### Calculated maximum atomic spin moments for crystals that contain selenium

We calculated maximum atomic spin moments for 13 crystals that contain selenium. The method was TPSS and the program was VASP. The results are collected in the table below. The crystal structures were relaxed beforehand with PBE, a different method from the one used for these values. One column needs no calculation at all. The mean atomic mass comes straight from the chemical formula.

| crystal | structure | max. spin moment of an atom (μB) | mean atomic mass (u) |
|---|---|---|---|
| HfMoSe4 | P-4m2 | 1.8 | 98.4 |
| Mn2SeS | C222 | 4.1 | 55.2 |
| ZnCr2Se4 | spinel | 3.0 | 69.3 |
| TaVTe4Se4 | P2 | 0.8 | 105.8 |
| TaVSe8 | P422 | 0.7 | 86.4 |
| MgMnSe2 | P-4m2 | 4.2 | 59.3 |
| TaVSe5 | I4mm | 1.0 | 89.5 |
| Mn2TeSe | R3m | 4.4 | 79.1 |
| Mn2TeSe | P-6m2 | 4.1 | 79.1 |
| TaVTeSe7 | P1 | 0.7 | 91.2 |
| Mn3SeO6 | R-3 | 4.0 | 34.0 |
| MgMnSeS | Pmm2 | 4.4 | 47.6 |
| TaVTe5Se3 | P1 | 0.8 | 110.7 |

For the maximum atomic spin moment, a mean of 0.8 μB holds for the 5 crystals that contain vanadium, and a mean of 3.8 μB for the others. Sorting the rows by maximum atomic spin moment reveals a pattern. Crystals whose maximum atomic spin moment is larger tend to have a mean atomic mass that is lower, though not in every case. Not every pair fits. Compare Mn2TeSe (R3m) (maximum atomic spin moment 4.4 μB, mean atomic mass 79.1 u) with Mn3SeO6 (maximum atomic spin moment 4.0 μB, mean atomic mass 34.0 u). The maximum atomic spin moment is larger for Mn2TeSe (R3m), and yet the mean atomic mass is higher.

Not every crystal in this list is known to be makeable. Calculations like these do not settle that question, and some of the crystals exist only on paper.